Overview of mean nearest-neighbour distance and lattice parameter c in crystals of space group F222

The table lists the mean nearest-neighbour distance and lattice parameter c of 9 crystals of space group F222, calculated with LDA in GPAW 26.7.0.

| crystal | mean nearest-neighbour distance (Å) | c (Å) |
|---|---|---|
| TiMoSi4 | 2.4885 | 8.466 |
| TiWSi4 | 2.4880 | 8.473 |
| TiTaSi4 | 2.5158 | 8.509 |
| TiNbSi4 | 2.5211 | 8.533 |
| TaNbSi4 | 2.5299 | 8.608 |
| NbMoSi2Ge2 | 2.5479 | 8.643 |
| TiTaSi2Ge2 | 2.5644 | 8.670 |
| ZrTaSi4 | 2.5701 | 8.692 |
| Al3Cd5 | 2.8352 | 11.453 |

In general, a larger lattice parameter c goes with a larger mean nearest-neighbour distance in this table. The tendency does not hold for TiWSi4 and TiMoSi4. Although TiWSi4 has a larger lattice parameter c (8.473 Å against 8.466 Å), its mean nearest-neighbour distance is smaller (2.4880 Å against 2.4885 Å).